## Calculated net spin moments per atom for crystals that contain tin

For 14 crystals that contain tin, the table gives the net spin moments per atom as calculated with PBEsol using Quantum ESPRESSO. The mean atomic mass is not a calculated result but follows from the formula.

| crystal | structure | mean atomic mass (u) | net moment per atom (μB) |
|---|---|---|---|
| FeCo2Sn | Heusler | 73.1 | 1.4 |
| Ba2FeSnO6 | Pmmm | 54.5 | 0.4 |
| Mn2SiSn | P-6m2 | 64.2 | 0.9 |
| TaV2Mn3Sn2 | Amm2 | 85.6 | 0.6 |
| Mn2Sn | P6_3/mmc | 76.2 | 2.0 |
| MgMn6Sn6 | P6/mmm | 82.0 | 1.0 |
| V3Mn3Sn2 | P-6m2 | 69.4 | 0.5 |
| Ba2FeSnO6 | P4/mmm | 54.5 | 0.4 |
| Fe6Si3Ge2Sn | P3m1 | 56.9 | 0.5 |
| BaMnWSnO6 | F-43m | 59.1 | 0.5 |
| Sr2RuSnO6 | P4/mbm | 49.1 | 0.1 |
| MnPtSn | P4_2/mmc | 122.9 | 1.4 |
| Ba4TiRuSn2O12 | I4/mmm | 56.4 | 0.1 |
| Al2Fe6Si3Sn | P3m1 | 49.3 | 0.7 |

Crystals that contain oxygen, 5 in number, average 0.3 μB in net spin moment per atom. The remaining ones average 1.0 μB. A higher mean atomic mass mostly goes with a larger net spin moment per atom. Compared with FeCo2Sn, TaV2Mn3Sn2 has the higher mean atomic mass (85.6 u against 73.1 u) and still the smaller net spin moment per atom (0.6 μB against 1.4 μB).